Calculated formation energy and net spin moment per atom for crystals of four elements

For 16 crystals of four elements, formation energy and net spin moment per atom were calculated with PBE, using VASP. The results are collected below.

\begin{tabular}{lrr}
\hline
crystal & formation energy (eV/atom) & net moment per atom (μB) \\
\hline
LuZn2Ni4Cu5 (P4/mbm) & -0.179 & 0.00 \\
Sr3FeTeO7 (I4mm) & -2.023 & 0.38 \\
Fe4NiPtB6 (Amm2) & -0.248 & 0.23 \\
KCrCuN2 (P-4m2) & -0.014 & 0.40 \\
Ti2TaCrC4 (Cmmm) & -0.599 & 0.00 \\
Hf2Ti2Fe2Ge5 (Ibam) & -0.504 & 0.00 \\
V4Ni4Si5B2 (I4/mmm) & -0.343 & 0.00 \\
PtMoPb2F12 (C2/m) & -2.097 & 0.12 \\
V6Mn6Be9Cu8 (Fm-3m) & 0.130 & 0.44 \\
La3YMn4Ge4 (P4mm) & -0.495 & 0.00 \\
VCrIr2B2 (P-62m) & -0.431 & 0.00 \\
Sc2Ni2N3Cl3 (P-6m2) & -0.568 & 0.24 \\
Mn2ZnCoF8 (P2/m) & -2.185 & 1.08 \\
LaY3Co4Si4 (P4mm) & -0.736 & 0.10 \\
La4NiCu2Bi8 (I-42m) & -0.587 & 0.00 \\
La2Zn3Fe2Bi (Cmcm) & -0.220 & 0.48 \\
\hline
\end{tabular}

Averaged over the 3 crystals that contain zinc, the net spin moment per atom is 0.52 μB. For the remaining crystals it is 0.15 μB. Compared crystal by crystal, net spin moment per atom and formation energy follow no recognizable pattern.